### Work function and density of states near the Fermi level in a set of films that contain tungsten

Listed here are 11 films that contain tungsten together with their work function and density of states near the Fermi level. The values come from LDA calculations run in PySCF. All geometries had been relaxed with PBE prior to the calculations reported here.

\begin{tabular}{lrrrr}
\hline
crystal & crystal structure & film & work function (eV) & DOS within 0.2 eV of the Fermi level (states/eV per atom) \\
\hline
WMo(001) & – & 9 Å, Mo at the surface & 5.185 & 0.80 \\
W2Mo3(100) & C2/m & 12.9 Å & 4.561 & 0.74 \\
TaW2Mo(001) & – & 9 Å, Ta at the surface & 5.293 & 0.71 \\
W2Si2GeSn(110) & – & 9 Å, Sn at the surface & 4.765 & 0.66 \\
PtW2Si2Ge(110) & – & 9 Å, Pt at the surface & 5.383 & 0.64 \\
WSiGe(110) & – & 9 Å, Ge at the surface & 4.728 & 0.60 \\
WSi2(100) & I4/mmm & 8.1 Å & 5.325 & 0.58 \\
WMoSi3Ge(110) & P4mm & 9.2 Å & 4.651 & 0.51 \\
Ta5W2N7(11-20) & – & 10 Å, W at the surface & 5.173 & 0.39 \\
NbW2Si6(100) & C2/m & 11.9 Å & 5.040 & 0.33 \\
WP2(010) & Cmc2\_1 & 16.8 Å & 5.362 & 0.33 \\
\hline
\end{tabular}

A similar work function does not mean a similar density of states near the Fermi level. For WMo(001) and Ta5W2N7(11-20), the work function is 5.185 eV and 5.173 eV, while the density of states near the Fermi level is 0.80 states/eV per atom and 0.39 states/eV per atom. Across these entries, the work function and the density of states near the Fermi level vary without an evident pattern between them.